# Mean nearest-neighbour distance, electron affinity, minimum direct gap and ionisation energy of sheets that contain sulfur

Each row gives the mean nearest-neighbour distance, electron affinity, minimum direct gap and ionisation energy of one of 10 sheets that contain sulfur, as calculated with optB88-vdW in CP2K 2026.2.

```
crystal                              form  mean nearest-neighbour distance (Å)  electron affinity (eV)  minimum direct gap (eV)  ionisation energy (eV)
MoS2                             2 layers                               2.4324                    4.53                      1.6                     5.7
InS                          single layer                               2.5603                    5.04                      1.7                     6.7
WS2                    parallel, S over S                               2.4266                    4.10                      1.8                     5.7
Ge2SeS                       single layer                               2.5025                    3.54                      1.7                     5.1
ZrHfSe2S2                    single layer                               2.5968                    5.30                      0.8                     6.1
ZrHfS4                       single layer                               2.5450                    5.54                      1.2                     6.7
ZrS2       turned 180°, S over a deeper S                               2.5782                    5.68                      1.6                     6.8
ZrHf2S6                      single layer                               2.5515                    5.50                      1.8                     6.8
PtS2                         single layer                               2.4114                    4.74                      1.9                     6.5
SrBiS2F                      single layer                               2.5775                    4.50                      0.9                     5.4
```

Mean ionisation energy: 6.6 eV for the 4 crystals that contain zirconium, 5.8 eV for the rest. On the whole, sorting by electron affinity also sorts by ionisation energy, with some departures. ZrHfSe2S2 goes against this: its electron affinity is larger than that of InS (5.30 eV against 5.04 eV), yet its ionisation energy is lower (6.1 eV against 6.7 eV).